Values of mean nearest-neighbour distance, density and formation energy for 6 crystals of space group I-4m2 are given below. They were calculated with the unnamed plane-wave code at the PBE level.

| crystal | mean nearest-neighbour distance (Å) | density (g/cm³) | formation energy (eV/atom) |
|---|---|---|---|
| Si9Ge | 2.3752 | 2.61 | 0.0069 |
| GeSb2Te2S2 | 2.8244 | 5.55 | −0.0016 |
| GdV2BiO8 | 1.8357 | 5.72 | −2.4971 |
| GaGeBiSe4 | 2.7395 | 6.22 | −0.1967 |
| GeBi2Te2S2 | 2.8621 | 6.69 | −0.0773 |
| GdGeSn | 2.8316 | 7.43 | −0.4603 |

Where the density is higher, the mean nearest-neighbour distance is mostly larger too. GdV2BiO8 and Si9Ge go against this tendency. GdV2BiO8 has the higher density of the two (5.72 g/cm³ against 2.61 g/cm³). Yet its mean nearest-neighbour distance is smaller: 1.8357 Å against 2.3752 Å. GdGeSn and Si9Ge mark the two ends of the density range. The value is 7.43 g/cm³ for GdGeSn and 2.61 g/cm³ for Si9Ge.